Work function, mean nearest-neighbour distance and surface energy of films with (110) faces

Unnamed-code calculations at the PBEsol level supplied the work function, mean nearest-neighbour distance and surface energy of the 9 films with (110) faces collected here.

| crystal | crystal structure | film | work function (eV) | mean nearest-neighbour distance (Å) | surface energy (J/m²) |
|---|---|---|---|---|---|
| ZrTiN2(110) | P4/mmm | 6.6 Å | 2.493 | 2.13 | 1.5 |
| TaNbC2(110) | P4/mmm | 6.7 Å | 3.571 | 2.15 | 1.8 |
| V2In(110) | I4/mmm | 8.9 Å | 4.577 | 2.47 | 2.0 |
| Ru(110) | fcc | 4.0 Å | 4.526 | 2.49 | 3.2 |
| Pt5Rh(110) | P4/mmm | 7.8 Å | 5.668 | 2.69 | 2.3 |
| MgNbPt2(110) | P4/mmm | 10.1 Å | 4.442 | 2.74 | 2.2 |
| MgTi(110) | CsCl type | 14.1 Å | 3.633 | 2.77 | 1.2 |
| Li(110) | bcc | 12.1 Å | 3.271 | 2.91 | 0.5 |
| Th(110) | fcc | 7.0 Å | 3.312 | 3.40 | 1.4 |

The largest work function in the table belongs to Pt5Rh(110), at 5.668 eV, and the smallest work function to ZrTiN2(110), at 2.493 eV. Where the work function is larger, the surface energy is usually higher too. MgTi(110) and ZrTiN2(110) do not fit the pattern. The work function of MgTi(110), 3.633 eV, is larger than that of ZrTiN2(110), 2.493 eV, but its surface energy is lower: 1.2 J/m² versus 1.5 J/m².